For 9 crystals of space group Imm2, the table reports formation energy and net spin moment per atom as obtained from calculations with PBE. These calculations were carried out in VASP.

```json
[
  {"crystal": "Ca3FeCu2Pb3", "formation energy (eV/atom)": -0.19, "net moment per atom (μB)": 0.000},
  {"crystal": "Ti2NbSnO8", "formation energy (eV/atom)": -2.56, "net moment per atom (μB)": 0.016},
  {"crystal": "HfTiTaO6", "formation energy (eV/atom)": -2.92, "net moment per atom (μB)": 0.111},
  {"crystal": "LaCeAl2Si2", "formation energy (eV/atom)": -0.63, "net moment per atom (μB)": 0.155},
  {"crystal": "Ta6Cr3Fe3C2", "formation energy (eV/atom)": -0.32, "net moment per atom (μB)": 0.247},
  {"crystal": "Co3NiCu", "formation energy (eV/atom)": 0.06, "net moment per atom (μB)": 1.092},
  {"crystal": "YTiCo11", "formation energy (eV/atom)": -0.14, "net moment per atom (μB)": 1.152},
  {"crystal": "YFe6Co5W", "formation energy (eV/atom)": -0.03, "net moment per atom (μB)": 1.377},
  {"crystal": "Mn2HgTe3", "formation energy (eV/atom)": -0.11, "net moment per atom (μB)": 1.657}
]
```

Across the table, the formation energy is highest for Co3NiCu and lowest for HfTiTaO6. The two values are 0.06 eV/atom and -2.92 eV/atom. Crystals with a higher formation energy tend to have a larger net spin moment per atom. Ca3FeCu2Pb3 runs against this tendency when compared with HfTiTaO6. Its formation energy is higher, with -0.19 eV/atom as opposed to -2.92 eV/atom. Its net spin moment per atom, however, is smaller, with 0.000 μB as opposed to 0.111 μB. The tendency also fails for Co3NiCu and Mn2HgTe3. Of the two, Co3NiCu has the higher formation energy, at 0.06 eV/atom, while Mn2HgTe3 has -0.11 eV/atom. The net spin moment per atom of Co3NiCu, at 1.092 μB, is smaller than that of Mn2HgTe3, at 1.657 μB.